Results for crystals that contain bismuth: band gap and density

For 12 crystals that contain bismuth, the band gap and density were calculated with PBE using VASP. The results are tabulated below. The mean atomic mass column followed directly from each formula and was not calculated.

\begin{tabular}{lrrrr}
\hline
crystal & structure & band gap (eV) & density (g/cm³) & mean atomic mass (u) \\
\hline
TlBiSe2 & R-3m & 0.2 & 7.7 & 142.8 \\
AlBiO3 & R32 & 1.3 & 7.5 & 56.8 \\
La2TiBiO6 & R3 & 0.7 & 6.4 & 63.1 \\
Al4W4BiSb3 & Imm2 & 0.0 & 11.0 & 118.1 \\
Cs4BiSbCl12 & P-3m1 & 0.3 & 3.1 & 71.5 \\
GaBi & P4/nmm & 0.0 & 8.4 & 139.4 \\
CuBiCl4 & R-3m & 0.8 & 4.6 & 69.1 \\
CuAgSnBi & Pmm2 & 0.0 & 9.0 & 124.8 \\
Ag2Au7Sn2Bi & P3m1 & 0.0 & 14.0 & 170.1 \\
HgGeBiSb & R3m & 0.0 & 7.1 & 151.0 \\
NbBiO4 & I-4m2 & 1.1 & 6.3 & 61.0 \\
LaTiBiO6 & P312 & 1.6 & 6.2 & 54.6 \\
\hline
\end{tabular}

For the 4 entries that contain oxygen, the mean band gap came to 1.2 eV. For the others it came to 0.2 eV. The band gap mostly fell as the mean atomic mass rose across the table. TlBiSe2 and Al4W4BiSb3 went against this tendency. TlBiSe2 had the higher mean atomic mass (142.8 u against 118.1 u), yet its band gap (0.2 eV) was larger than that of Al4W4BiSb3 (0.0 eV).